We calculate the distance to the site's neighbours and change in volume per atom of 11 point defects in crystals that contain bromine with PBE+D3(BJ) in GPAW 26.7.0, and the table below gives the results.

```
crystal   crystal structure                      defect  mean distance to neighbours (Å)  change in volume (%)
TiPBr                  Pmmn  Sc-doped, cell of 24 atoms                           2.5824                 2.080
IrRuBr6               P-31m   I-doped, cell of 24 atoms                           2.6590                 1.408
BiSBr                  Pnma                    12.5% Te                           3.1024                 0.495
Mg2IBr3                P3m1  Au-doped, cell of 24 atoms                           2.7806                 0.407
ZrBr3              P6_3/mcm                    16.7% Ti                           2.6224                −0.523
Ru2Br5Cl               Amm2                        5% S                           2.2093                −0.555
Ru2I3Br3               Amm2                    8.33% Te                           2.5253                −0.577
VPBr                 P6_3mc  Cl-doped, cell of 24 atoms                           2.4325                −0.884
BeBr2                  Ibam  Se-doped, cell of 30 atoms                           2.2001                −0.937
CuIBr                 P-4m2  Se-doped, cell of 24 atoms                           2.3063                −1.886
PdBr2                  C2/c                    12.5% Te                           2.5574                −6.250
```

The change in volume per atom ranges from −6.250 % for PdBr2 with 12.5% Te to 2.080 % for Sc-doped TiPBr. Crystals with a larger distance to the site's neighbours mostly have a larger change in volume per atom as well. PdBr2 with 12.5% Te and Ru2Br5Cl with 5% S go against this tendency. The distance to the site's neighbours of PdBr2 with 12.5% Te is larger (2.5574 Å against 2.2093 Å), yet its change in volume per atom is smaller (−6.250 % against −0.555 %).